# Crystals that contain oxygen: net spin moment per atom and band gap

Below are 13 crystals that contain oxygen. For each one the table gives the net spin moment per atom and band gap, as calculated with r2SCAN+rVV10 in the unnamed plane-wave code. The structures used here had been relaxed beforehand with a different method, PBEsol.

```
crystal,structure,net moment per atom (μB),band gap (eV)
KLaTaFeO6,P4mm,0.5,0.00
BiFeO3,R3c,0.9,0.00
TiVMnFeO6,R3,1.0,0.00
MnFeC2O6,R-3,0.1,0.00
TiV2MoO8,P-1,0.3,0.00
TiV3O8,C2/m,0.2,0.00
VO2,P4_2/mnm,0.3,0.00
Ti2MnFeO6,R3,0.9,0.00
CrBiO3,R32,0.6,0.96
VCoAsO6,Cc,0.3,1.10
Na2Cu2MoO6,C2/m,0.0,1.36
Y2Mn2O7,Fd-3m,0.5,1.85
Lu2Mn2O7,Fd-3m,0.5,1.90
```

There is no obvious link between band gap and net spin moment per atom among these crystals. On average, the net spin moment per atom is 0.7 μB for the 5 crystals that contain iron, and 0.3 μB for the others. The largest net spin moment per atom in the table belongs to TiVMnFeO6 (1.0 μB). The smallest net spin moment per atom belongs to Na2Cu2MoO6 (0.0 μB).

Keep in mind that a calculation like this cannot show whether each crystal can be made. Some are known only on paper.